Below are calculated mean nearest-neighbour distance, density and formation energy for 13 crystals of space group Cmmm. The method throughout is MACE-MPA-0, and the code is MACE 0.3.16. The mean atomic mass column is taken from the formula, not from any of the runs.

<table>
<tr><th>crystal</th><th>mean nearest-neighbour distance (Å)</th><th>density (g/cm³)</th><th>mean atomic mass (u)</th><th>formation energy (eV/atom)</th></tr>
<tr><td>Fe2Ni9Pd</td><td>2.486</td><td>9.0</td><td>62.2</td><td>-0.0413</td></tr>
<tr><td>YNi4Cu</td><td>2.497</td><td>7.7</td><td>64.5</td><td>-0.3011</td></tr>
<tr><td>Zr3HfO8</td><td>2.213</td><td>7.1</td><td>48.3</td><td>-3.5040</td></tr>
<tr><td>HfPbO4</td><td>2.116</td><td>9.1</td><td>74.9</td><td>-2.3239</td></tr>
<tr><td>In3Ni2Cu</td><td>2.645</td><td>8.0</td><td>87.6</td><td>-0.1316</td></tr>
<tr><td>HfTi2Pb3O9</td><td>2.113</td><td>8.7</td><td>69.3</td><td>-2.5229</td></tr>
<tr><td>HfV3N4</td><td>2.082</td><td>8.5</td><td>48.4</td><td>-1.1898</td></tr>
<tr><td>TaWSi4</td><td>2.636</td><td>9.5</td><td>79.5</td><td>-0.3736</td></tr>
<tr><td>SrZr2PbO6</td><td>2.228</td><td>6.5</td><td>57.3</td><td>-2.9851</td></tr>
<tr><td>CaZn3Cu2</td><td>2.644</td><td>6.0</td><td>60.6</td><td>-0.2172</td></tr>
<tr><td>ZrHf2SiO8</td><td>1.942</td><td>7.2</td><td>50.4</td><td>-3.3271</td></tr>
<tr><td>Fe5Pt2Ru</td><td>2.625</td><td>12.0</td><td>96.3</td><td>-0.0407</td></tr>
<tr><td>Fe9AuSn2</td><td>2.672</td><td>9.4</td><td>78.1</td><td>0.1235</td></tr>
</table>

The highest formation energy belongs to Fe9AuSn2, with 0.1235 eV/atom, and the lowest formation energy to Zr3HfO8, with -3.5040 eV/atom. The formation energy and the mean nearest-neighbour distance mostly rise together here, with a few crystals out of step. An exception to watch for is Fe2Ni9Pd. Its formation energy of -0.0413 eV/atom is above the -0.3736 eV/atom of TaWSi4, and still its mean nearest-neighbour distance (2.486 Å) is smaller than that of TaWSi4 (2.636 Å). Averaged over the 5 crystals that contain oxygen, the formation energy is -2.9326 eV/atom, compared with -0.2715 eV/atom for the remaining ones.